### Point defects in crystals that contain tellurium: calculated distance to the site's neighbours and maximum gap near the Fermi level

Listed below are the calculated distance to the site's neighbours and maximum gap near the Fermi level of 13 point defects in crystals that contain tellurium. All values come from PBEsol calculations carried out in VASP.

```json
[
  {"crystal": "LaTeCl", "crystal structure": "P4/nmm", "defect": "12.5% Ba", "mean distance to neighbours (Å)": 3.280, "max. gap near the Fermi level (eV)": 0.6},
  {"crystal": "PbTe", "crystal structure": "rock salt", "defect": "As-doped, cell of 32 atoms", "mean distance to neighbours (Å)": 3.022, "max. gap near the Fermi level (eV)": 0.5},
  {"crystal": "Sc2GeTe4", "crystal structure": "–", "defect": "Ga-doped, sheet, cell of 28 atoms", "mean distance to neighbours (Å)": 2.950, "max. gap near the Fermi level (eV)": 0.4},
  {"crystal": "GeSnSb4Te8", "crystal structure": "–", "defect": "As-doped, sheet, cell of 28 atoms", "mean distance to neighbours (Å)": 2.903, "max. gap near the Fermi level (eV)": 0.4},
  {"crystal": "MgCd4Te5", "crystal structure": "I-4m2", "defect": "20% Sb", "mean distance to neighbours (Å)": 2.808, "max. gap near the Fermi level (eV)": 0.5},
  {"crystal": "WTe2", "crystal structure": "–", "defect": "8.33% Ta, sheet", "mean distance to neighbours (Å)": 2.755, "max. gap near the Fermi level (eV)": 1.1},
  {"crystal": "MgCdTe2", "crystal structure": "R3m", "defect": "25% V, +0.75% biaxial strain in the (0001) plane", "mean distance to neighbours (Å)": 2.697, "max. gap near the Fermi level (eV)": 0.6},
  {"crystal": "MgTe", "crystal structure": "wurtzite", "defect": "Cl-doped, cell of 36 atoms", "mean distance to neighbours (Å)": 2.676, "max. gap near the Fermi level (eV)": 2.0},
  {"crystal": "ZnTe", "crystal structure": "P6_422", "defect": "8.33% Bi", "mean distance to neighbours (Å)": 2.673, "max. gap near the Fermi level (eV)": 0.2},
  {"crystal": "MgZn3Te4", "crystal structure": "Amm2", "defect": "25% Sb, −0.75% biaxial strain in the (001) plane", "mean distance to neighbours (Å)": 2.651, "max. gap near the Fermi level (eV)": 0.7},
  {"crystal": "TiRuTe", "crystal structure": "half-Heusler", "defect": "Sb-doped, cell of 24 atoms", "mean distance to neighbours (Å)": 2.643, "max. gap near the Fermi level (eV)": 0.7},
  {"crystal": "CdTe", "crystal structure": "wurtzite", "defect": "As-doped, cell of 36 atoms", "mean distance to neighbours (Å)": 2.580, "max. gap near the Fermi level (eV)": 0.6},
  {"crystal": "BeTe", "crystal structure": "wurtzite", "defect": "25% Bi", "mean distance to neighbours (Å)": 2.548, "max. gap near the Fermi level (eV)": 0.2}
]
```

The distance to the site's neighbours ranges from 2.548 Å for BeTe with 25% Bi to 3.280 Å for LaTeCl with 12.5% Ba. In this set of crystals, the maximum gap near the Fermi level does not follow the distance to the site's neighbours in any recognizable way.